**Computed minimum direct gap, lattice parameter b and effective hole mass for a set of crystals of space group P2/m**

This section collects the minimum direct gap, lattice parameter b and effective hole mass of 6 crystals of space group P2/m. Every value was obtained from r2SCAN+rVV10 calculations carried out in the unnamed code.

\begin{tabular}{lrrr}
\hline
crystal & minimum direct gap (eV) & b (Å) & hole mass (mₑ) \\
\hline
Sb4Se3S3 & 0.3 & 3.957 & 0.4 \\
HfPdS4 & 0.7 & 3.590 & 0.6 \\
PtSnS4 & 1.6 & 3.611 & 0.9 \\
ZrPdS4 & 0.7 & 3.616 & 0.6 \\
As4Te4SeS & 0.7 & 3.927 & 0.3 \\
ZrPtSe4 & 0.8 & 3.762 & 0.4 \\
\hline
\end{tabular}

- Of the crystals listed, Sb4Se3S3 has the largest lattice parameter b (3.957 Å), while the smallest lattice parameter b belongs to HfPdS4 (3.590 Å).
- The effective hole mass and the lattice parameter b broadly move in opposite directions. Where the effective hole mass is larger, the lattice parameter b is usually smaller.
- A counterexample is provided by Sb4Se3S3, whose effective hole mass of 0.4 mₑ is larger than the 0.3 mₑ of As4Te4SeS, while its lattice parameter b of 3.957 Å is larger than that of As4Te4SeS, which is 3.927 Å.
- Taking the 3 crystals that contain selenium as one group, their mean lattice parameter b comes to 3.882 Å, against 3.606 Å for all other crystals in the table.